Here are 14 films that contain lanthanum, each with its mean nearest-neighbour distance, work function and surface energy. None of these numbers is measured. They come from r2SCAN calculations that I ran in the unnamed plane-wave code.

```
crystal         crystal structure    film  mean nearest-neighbour distance (Å)  work function (eV)  surface energy (J/m²)
LaC2(110)                  I4/mmm  16.8 Å                               1.7403                 2.2                    0.7
La2InNi2(100)              P4/mbm  11.3 Å                               2.6842                 2.6                    1.1
LaY(11-20)                    R3m   3.7 Å                               3.4331                 2.7                    1.0
LaInO(100)                 P4/nmm   6.1 Å                               2.5412                 2.8                    0.8
La4InTe3(100)              I4/mmm  12.8 Å                               3.1938                 3.1                    0.5
LaScTe(100)                P4/nmm   8.9 Å                               3.1317                 3.1                    0.9
La3Pb7(010)                  Cmmm  13.0 Å                               3.3734                 3.2                    0.7
LaMg2Zn2(100)              I4/mmm   4.3 Å                               2.7184                 3.4                    1.0
LaPd3(111)             Cu3Au type  12.2 Å                               2.9042                 3.5                    1.2
LaNi2P2(100)               I4/mmm   7.9 Å                               2.3427                 3.8                    1.2
LaRhSi3(100)                 I4mm  10.6 Å                               2.5180                 3.8                    1.2
LaNi2Ge2(100)              I4/mmm   8.3 Å                               2.4488                 4.0                    1.3
LaCo2Ge2(100)              I4/mmm   4.0 Å                               2.3912                 4.0                    1.5
LaCuAuGe2(100)              I-4m2  10.7 Å                               2.6453                 4.0                    1.2
```

If I separate the 3 crystals that contain germanium from the others, their mean work function comes to 4.0 eV, compared with 3.1 eV. The surface energy and the work function largely move in step: the higher the one, the larger the other, as a rule. The tendency does not hold for La2InNi2(100) compared with La3Pb7(010). Although the surface energy of La2InNi2(100) is higher (1.1 J/m² against 0.7 J/m²), its work function, 2.6 eV, is smaller than the 3.2 eV of La3Pb7(010). A further case is LaY(11-20) compared with La4InTe3(100). Here LaY(11-20) has the higher surface energy (1.0 J/m², against 0.5 J/m² for La4InTe3(100)), and still its work function of 2.7 eV is smaller than the 3.1 eV I obtained for La4InTe3(100).